## Comparing effective electron mass and band gap among crystals of three elements

The table below lists the calculated effective electron mass and band gap of 8 crystals of three elements, obtained with PBEsol in VASP 6.6.1. We used crystal structures relaxed earlier with PBE. Only the mean atomic mass is not computed here. It is fixed by the formula of each crystal.

| crystal | electron mass (mₑ) | band gap (eV) | mean atomic mass (u) |
|---|---|---|---|
| MgCd3O4 (P-43m) | 0.098 | 0.38 | 53 |
| HgSiO3 (C2/m) | 0.190 | 0.37 | 55 |
| Ge4Te3Se (R3m) | 0.236 | 0.36 | 94 |
| Si4GeC5 (P3m1) | 0.337 | 1.48 | 25 |
| TaTlO4 (Cmc2_1) | 0.364 | 0.79 | 75 |
| ScInO3 (R-3) | 0.420 | 2.99 | 42 |
| TiSn3S8 (R-3m) | 0.637 | 0.48 | 55 |
| SrPbCl4 (R-3m) | 0.756 | 4.01 | 73 |

The largest band gap in the table belongs to SrPbCl4 (4.01 eV), and the smallest to Ge4Te3Se (0.36 eV). There is a general trend for the effective electron mass to be larger where the band gap is larger.

MgCd3O4 does not fit this tendency: its band gap is larger than that of Ge4Te3Se (0.38 eV against 0.36 eV), yet its effective electron mass is smaller (0.098 mₑ against 0.236 mₑ). We see a further exception when comparing Si4GeC5 with TiSn3S8. The band gap is larger for Si4GeC5 than for TiSn3S8 (1.48 eV and 0.48 eV), whereas the effective electron mass of Si4GeC5, 0.337 mₑ, is smaller than the 0.637 mₑ of TiSn3S8.